The 9 crystals that contain arsenic in the table come with their densities of states near the Fermi level. These are PBE results from VASP. The geometries come from an earlier relaxation with PBEsol. The mean atomic mass follows directly from each formula.

```
crystal            DOS within 0.2 eV of the Fermi level (states/eV per atom)  mean atomic mass (u)
GaIn2SbAs2 (P3m1)                                                       0.07                    95
Co2AsI (P-6m2)                                                          0.81                    80
GaInAsN (P3m1)                                                          0.11                    68
GaInAsN (R3m)                                                           0.10                    68
Ca2Al3As3 (P4mm)                                                        0.24                    48
In2BAs3 (P3m1)                                                          0.07                    78
Nb4As3C (Pmmm)                                                          0.76                    76
NiAs2 (Pnnm)                                                            0.41                    70
CdGeAsP (R3m)                                                           0.35                    73
```

Among the entries, 4 contain indium. Their density of states near the Fermi level averages 0.09 states/eV per atom, while the other crystals average 0.51 states/eV per atom. In these crystals, density of states near the Fermi level and mean atomic mass do not appear to be related in any clear way.